**Computed band gap, lattice parameter c and bulk modulus for crystals of space group P4/m**

Listed here are 6 crystals of space group P4/m together with their band gap, lattice parameter c and bulk modulus, which were computed with PBE using the unnamed plane-wave code. Unlike the other columns, the mean atomic mass is derived from the formula rather than calculated.

| crystal | mean atomic mass (u) | band gap (eV) | c (Å) | bulk modulus (GPa) |
|---|---|---|---|---|
| La4InSi4Sn | 90.2 | 0.0 | 4.457 | 61.69 |
| La4InGe4Sn | 108.0 | 0.0 | 4.459 | 58.85 |
| Rb4BrClF2 | 61.9 | 3.7 | 3.884 | 13.62 |
| Li2TaNbO6 | 38.4 | 2.1 | 3.940 | 146.77 |
| Na2TaNbO6 | 41.6 | 2.0 | 3.984 | 134.63 |
| TaNbAg2O6 | 58.6 | 1.4 | 3.994 | 166.38 |

At one end of the range stands TaNbAg2O6, whose bulk modulus of 166.38 GPa is the highest in the table, and at the other end Rb4BrClF2, with 13.62 GPa. The bulk modulus and the mean atomic mass tend to move in opposite directions: where the bulk modulus is higher, the mean atomic mass is mostly lower. The tendency does not hold for every pair. La4InSi4Sn has the higher bulk modulus (61.69 GPa against 13.62 GPa for Rb4BrClF2), yet its mean atomic mass of 90.2 u is higher than that of Rb4BrClF2, at 61.9 u. The 3 crystals that contain niobium have a mean bulk modulus of 149.26 GPa, while the remaining ones average 44.72 GPa. Calculations with PBE usually give band gaps that are smaller than measured.